### Calculated mean nearest-neighbour distance and surface energy of films that contain cadmium

For 12 films that contain cadmium, the table gives the mean nearest-neighbour distance and surface energy as we calculate them with PET-OMat-S+D3(BJ), using UPET.

| crystal | crystal structure | film | mean nearest-neighbour distance (Å) | surface energy (J/m²) |
|---|---|---|---|---|
| CdTe(10-10) | wurtzite | 12.1 Å | 2.7910 | 0.33 |
| HgCdTe2(100) | Pmn2_1 | 4.6 Å | 2.7730 | 0.26 |
| Cd5Te4Se(11-20) | R3m | 9.1 Å | 2.7423 | 0.35 |
| Cd2HgTe2Se(11-20) | P3m1 | 9.0 Å | 2.7070 | 0.31 |
| MgCd2Se3(10-10) | P6_3mc | 3.8 Å | 2.5581 | 0.41 |
| MgCdSe2(11-20) | P3m1 | 8.6 Å | 2.5557 | 0.49 |
| CdHgSeS(11-20) | R3m | 6.4 Å | 2.5429 | 0.43 |
| CdHgS2(100) | Pca2_1 | 3.6 Å | 2.4714 | 0.35 |
| ZnCd2S3(100) | C2 | 6.0 Å | 2.3586 | 0.61 |
| Be2CdHgS4(11-20) | P3m1 | 5.6 Å | 2.2116 | 0.36 |
| BeCdSeS(11-20) | R3m | 3.9 Å | 2.1670 | 0.45 |
| CdSnO3(11-20) | R-3 | 11.0 Å | 2.0883 | 1.35 |

Crystals with a higher surface energy mostly have a smaller mean nearest-neighbour distance. The tendency does not hold for MgCdSe2(11-20) and Be2CdHgS4(11-20). Although MgCdSe2(11-20) has the higher surface energy of the two, 0.49 J/m² against 0.36 J/m², its mean nearest-neighbour distance of 2.5557 Å is larger than the 2.2116 Å of Be2CdHgS4(11-20). Likewise, MgCd2Se3(10-10) shows the higher surface energy (0.41 J/m², compared with 0.35 J/m² for CdHgS2(100)), while its mean nearest-neighbour distance is larger: 2.5581 Å against 2.4714 Å for CdHgS2(100).